# Films with (111) faces: band gap, electron affinity and ionisation energy

The numbers below are calculated, not measured. They give band gap, electron affinity and ionisation energy for 18 films with (111) faces, from r2SCAN runs in VASP 6.6.1.

```
crystal,crystal structure,film,band gap (eV),electron affinity (eV),ionisation energy (eV)
Ca2Si(111),antifluorite,8.3 Å,1.05,1.834,2.9
Rb2S(111),antifluorite,9.0 Å,2.20,0.803,3.0
K2Te(111),antifluorite,14.3 Å,2.55,1.104,3.7
Mg2Si(111),antifluorite,3.7 Å,1.16,2.498,3.7
C(111),diamond,"6.2 Å, H-capped",3.32,0.530,3.9
Li2O(111),antifluorite,10.5 Å,3.44,0.662,4.1
Na2S(111),antifluorite,7.5 Å,2.97,1.205,4.2
Mg3P2(111),Pn-3m,7.0 Å,1.82,2.422,4.2
Li2Se(111),antifluorite,17.2 Å,3.68,1.079,4.8
Si(111),diamond,"15.7 Å, H-capped",1.11,3.765,4.9
Li2S(111),antifluorite,6.6 Å,4.15,0.792,4.9
Ag2O(111),Pn-3m,5.6 Å,0.84,4.566,5.4
Rb2TeCl6(111),Fm-3m,18.3 Å,2.84,3.435,6.3
Cs2SeBr6(111),Fm-3m,6.2 Å,2.46,4.067,6.5
K2PtBr6(111),Fm-3m,11.5 Å,1.56,4.975,6.5
Rb2SnBr6(111),Fm-3m,18.4 Å,1.83,4.796,6.6
Rb2PdCl6(111),Fm-3m,22.8 Å,1.50,5.501,7.0
SrF2(111),fluorite,16.6 Å,7.24,0.854,8.1
```

The electron affinity ranges from 0.530 eV for C(111) to 5.501 eV for Rb2PdCl6(111). If you sort by electron affinity, the band gap mostly drops as you go. A larger electron affinity tends to mean a smaller band gap. Rb2SnBr6(111) and Ca2Si(111) go against this. Rb2SnBr6(111) has the larger electron affinity of the two (4.796 eV against 1.834 eV), but its band gap is larger: 1.83 eV against 1.05 eV. Another case is Na2S(111) against Rb2S(111). With 1.205 eV against 0.803 eV, Na2S(111) has the larger electron affinity. Even so, its band gap is larger: 2.97 eV for Na2S(111) and 2.20 eV for Rb2S(111). Of these crystals, 3 contain bromine. Their mean electron affinity is 4.613 eV, against 2.070 eV for the rest.